**Table of density, Poisson's ratio and transverse speed of sound for crystals of space group I4mm**

PBEsol calculations in the unnamed plane-wave code give the density, Poisson's ratio and transverse speed of sound shown below for 6 crystals of space group I4mm.

```
crystal      density (g/cm³)  Poisson's ratio  transverse speed of sound (km/s)
TaNbMoC3              10.481             0.24                             4.456
TiTaWC3               11.980             0.23                             4.267
Ta4Se3SN4             10.844             0.36                             2.447
Zr4Ti4CuAg3            7.217             0.34                             2.433
CaZn3Ga                5.559             0.31                             2.220
Cs2PtCl5F              4.245             0.26                             1.239
```

Where the density is higher, the transverse speed of sound is usually higher too. This does not hold for TiTaWC3 and TaNbMoC3. Although TiTaWC3 has the higher density (11.980 g/cm³ against 10.481 g/cm³), its transverse speed of sound of 4.267 km/s is lower than the 4.456 km/s of TaNbMoC3. Mean density: 11.102 g/cm³ for the 3 crystals that contain tantalum, 5.674 g/cm³ for the others.